Listed: density and formation energy of 14 crystals of space group Pmm2, computed with r2SCAN in the unnamed code. Mean atomic masses are taken from the formulas, not from the calculations.

```
crystal       mean atomic mass (u)  density (g/cm³)  formation energy (eV/atom)
TaPt2Mo                      166.8             17.7                       −0.53
InAu6Sb                      177.3             15.5                       −0.02
NbPt2Mo                      144.8             15.4                       −0.53
NiIrSi2                       76.8             10.2                       −0.50
InCuAg2                       98.5              9.7                        0.02
NiCuAg4Sb2                    99.7              9.5                        0.14
Ni2PtSi2Ge                    73.5              9.3                       −0.32
Ru2AsS                        77.3              8.4                       −0.03
La6LuSc                      131.7              6.2                        0.05
HfTi2GeO8                     39.6              5.8                       −2.89
B2SbAs                        54.6              5.7                        0.17
Ba2SrTi3O9                    43.3              5.7                       −3.42
NaLiSb2Se4                    73.7              4.9                       −0.69
Ba10Al10InSb                  85.4              4.3                       −0.45
```

The density ranges from 4.3 g/cm³ for Ba10Al10InSb to 17.7 g/cm³ for TaPt2Mo. A tendency is seen: as the density rises, the mean atomic mass mostly rises with it. Against this trend, the mean atomic mass of NiIrSi2 (76.8 u) is lower than that of La6LuSc (131.7 u), even though the density of NiIrSi2 (10.2 g/cm³) is higher than that of La6LuSc (6.2 g/cm³). Although the atoms of La6LuSc are heavier than those of NiIrSi2, La6LuSc is the less dense. The reason is the volume per atom: 35.072 Å³ against 12.473 Å³. Density being mass over volume per atom, the larger volume outweighs the heavier atoms. Averaged over the 3 crystals that contain platinum, the density is 14.1 g/cm³. Over the remaining crystals it is 7.8 g/cm³.